# Calculated longitudinal speed of sound, lattice parameter a, elastic constant C11 and shear modulus of crystals with the half-Heusler structure

The following table holds calculated longitudinal speed of sound, lattice parameter a, elastic constant C11 and shear modulus for 19 crystals with the half-Heusler structure. The calculations used PET-OMat-S and were run in UPET.

| crystal | longitudinal speed of sound (km/s) | a (Å) | C11 (GPa) | shear modulus (GPa) |
|---|---|---|---|---|
| HfNiPb | 4.09 | 6.202 | 222 | 65.86 |
| TaTlPt | 3.77 | 6.322 | 204 | 53.26 |
| TiPtSi | 5.42 | 5.896 | 231 | 70.97 |
| CuAgPt | 3.51 | 5.893 | 145 | 21.18 |
| InAuSn | 2.75 | 6.743 | 71 | 14.89 |
| MgCuSb | 4.47 | 6.233 | 104 | 36.02 |
| YPtBi | 3.57 | 6.746 | 131 | 42.44 |
| AlCoCu | 4.61 | 5.527 | 121 | 3.72 |
| LuPtBi | 3.43 | 6.664 | 145 | 43.70 |
| VIrSi | 5.37 | 5.750 | 244 | 72.96 |
| AlGaCu | 4.80 | 5.782 | 117 | 31.48 |
| PtIrGe | 4.34 | 5.822 | 287 | 69.37 |
| ScPdSb | 4.90 | 6.380 | 152 | 49.34 |
| TaNiSi | 5.37 | 5.657 | 278 | 65.11 |
| NiCuSi | 5.13 | 5.430 | 160 | 12.94 |
| LuPdSb | 4.00 | 6.519 | 145 | 46.80 |
| ZrCoP | 6.61 | 5.691 | 303 | 86.66 |
| HfGaAu | 3.97 | 6.265 | 170 | 49.35 |
| IrMoSi | 5.44 | 5.855 | 284 | 63.91 |

- Of the crystals in the table, ZrCoP has the highest shear modulus, 86.66 GPa, and AlCoCu the lowest shear modulus, 3.72 GPa.
- On the whole, a higher elastic constant C11 goes with a higher shear modulus.
- The tendency does not hold for NiCuSi and YPtBi. Although NiCuSi has a higher elastic constant C11 (160 GPa, compared with 131 GPa), its shear modulus is lower: 12.94 GPa against 42.44 GPa.